**Calculated band gaps for crystals of space group I4_1/amd that contain oxygen**

Values of band gaps for 9 crystals of space group I4_1/amd that contain oxygen are given below. They were computed with GPAW using WC. Before the property calculations, each structure was relaxed with r2SCAN. Unlike the other columns, mean atomic mass does not come from the calculations but from the formula.

```
crystal  mean atomic mass (u)  band gap (eV)
LiTlO2                  60.83           0.38
BaCu2O2                 59.28           1.31
SnO2                    50.24           1.58
LuVO4                   48.32           2.88
HfSiO4                  45.10           5.34
ScAsO4                  30.65           3.86
LiGaO2                  27.17           3.33
TiO2                    26.62           2.09
LiScO2                  20.97           3.85
```

In most cases, the larger the band gap, the lower the mean atomic mass. HfSiO4 departs from the tendency relative to TiO2: band gap 5.34 eV against 2.09 eV, mean atomic mass 45.10 u against 26.62 u. Its mean atomic mass is thus higher although its band gap is larger. Of all entries, HfSiO4 has the largest band gap, at 5.34 eV, and LiTlO2 the smallest, at 0.38 eV.